Minimum optical phonon frequency, density, bulk modulus and lattice parameter a across crystals with the Heusler structure

The minimum optical phonon frequency, density, bulk modulus and lattice parameter a below were calculated for 10 crystals with the Heusler structure with r2SCAN, using the unnamed plane-wave code.

```json
[
  {"crystal": "Mg2ZnAg", "min. optical phonon at Γ (cm⁻¹)": 91.21, "density (g/cm³)": 5.2, "bulk modulus (GPa)": 64.14, "a (Å)": 6.57},
  {"crystal": "Al2CoCu", "min. optical phonon at Γ (cm⁻¹)": 165.41, "density (g/cm³)": 6.1, "bulk modulus (GPa)": 165.50, "a (Å)": 5.78},
  {"crystal": "TiAlNi2", "min. optical phonon at Γ (cm⁻¹)": 114.67, "density (g/cm³)": 6.4, "bulk modulus (GPa)": 181.03, "a (Å)": 5.85},
  {"crystal": "Al2CoAg", "min. optical phonon at Γ (cm⁻¹)": 133.31, "density (g/cm³)": 6.7, "bulk modulus (GPa)": 149.37, "a (Å)": 6.01},
  {"crystal": "MnNi2Ge", "min. optical phonon at Γ (cm⁻¹)": 147.87, "density (g/cm³)": 8.5, "bulk modulus (GPa)": 173.52, "a (Å)": 5.77},
  {"crystal": "NbNiMo2", "min. optical phonon at Γ (cm⁻¹)": 103.40, "density (g/cm³)": 9.5, "bulk modulus (GPa)": 220.77, "a (Å)": 6.21},
  {"crystal": "Ti2NbPt", "min. optical phonon at Γ (cm⁻¹)": 165.70, "density (g/cm³)": 10.0, "bulk modulus (GPa)": 181.67, "a (Å)": 6.33},
  {"crystal": "AlNi2W", "min. optical phonon at Γ (cm⁻¹)": 152.38, "density (g/cm³)": 10.8, "bulk modulus (GPa)": 230.66, "a (Å)": 5.86},
  {"crystal": "NbWMo2", "min. optical phonon at Γ (cm⁻¹)": 187.40, "density (g/cm³)": 12.0, "bulk modulus (GPa)": 261.52, "a (Å)": 6.37},
  {"crystal": "PaInRu2", "min. optical phonon at Γ (cm⁻¹)": 108.56, "density (g/cm³)": 12.4, "bulk modulus (GPa)": 183.43, "a (Å)": 6.65}
]
```

In most cases, a crystal with a higher bulk modulus also has a higher density. One exception is AlNi2W compared with PaInRu2: a higher bulk modulus (230.66 GPa against 183.43 GPa), but a lower density (10.8 g/cm³ against 12.4 g/cm³). The bulk modulus averages 221.32 GPa among the 3 crystals that contain niobium and 163.95 GPa among the rest.